**Table of ionisation energy, minimum direct gap and electron affinity for films that contain aluminium**

For 7 films that contain aluminium we computed the ionisation energy, minimum direct gap and electron affinity with LAK in VASP, and the results are collected in the table. We did not relax the structures with the same method. They had been relaxed with HSE06 before these calculations.

```
crystal,crystal structure,film,ionisation energy (eV),minimum direct gap (eV),electron affinity (eV)
ZnAlSbTe(11-20),R3m,6.5 Å,5.25,0.98,4.3
Al4GaAsP4(010),Cm,5.8 Å,5.81,1.04,4.9
Al2BAs3(010),Imm2,11.4 Å,4.88,1.43,3.9
AlCdAsSe(11-20),R3m,6.2 Å,5.61,1.48,4.1
ZnAlAsSe(11-20),R3m,8.0 Å,5.92,2.69,3.5
AlBN2(11-20),R3m,7.1 Å,5.04,2.72,2.3
SrAlGaS4(100),P4/nbm,11.0 Å,6.79,3.61,3.2
```

A smaller electron affinity is usually found in the crystals with a larger minimum direct gap, although not in every case. The tendency does not hold for Al4GaAsP4(010) and ZnAlSbTe(11-20). The minimum direct gap of Al4GaAsP4(010) is larger, 1.04 eV compared with 0.98 eV, but its electron affinity, 4.9 eV, is larger than that of ZnAlSbTe(11-20), 4.3 eV. For ZnAlAsSe(11-20) the minimum direct gap is 2.69 eV, for AlBN2(11-20) it is 2.72 eV, almost the same. Their electron affinity, on the other hand, is 3.5 eV and 2.3 eV. The electron affinity spans the range from 2.3 eV for AlBN2(11-20) to 4.9 eV for Al4GaAsP4(010). Of the crystals in the table, 4 contain arsenic. Their mean electron affinity is 4.1 eV, while the others have a mean of 3.3 eV.